## Calculated volume per atom and minimum direct gap for crystals of space group P-3m1

Calculations with PBEsol in CP2K gave the volume per atom and minimum direct gap for 13 crystals of space group P-3m1, which are tabulated below.

| crystal | volume per atom (Å³) | minimum direct gap (eV) |
|---|---|---|
| Li2SnN2 | 10.47 | 1.71 |
| Ba2SrTi3O9 | 12.50 | 1.92 |
| Ca2GeO4 | 13.95 | 3.44 |
| La2SeO2 | 20.50 | 2.64 |
| Sr3SeO2 | 20.78 | 1.71 |
| BaCd2P2 | 25.03 | 0.73 |
| BaMg2P2 | 25.14 | 1.73 |
| La2S3 | 26.02 | 2.01 |
| Ca3P2 | 26.24 | 1.85 |
| RbAu3Se2 | 27.99 | 1.41 |
| Cs2PdC2 | 29.10 | 1.64 |
| RbAgBr2 | 30.66 | 1.89 |
| Cs3Bi2Br9 | 38.80 | 2.36 |

The volume per atom and the minimum direct gap did not follow each other in any evident way. Among these crystals, the minimum direct gap was largest for Ca2GeO4, with 3.44 eV, and smallest for BaCd2P2, with 0.73 eV.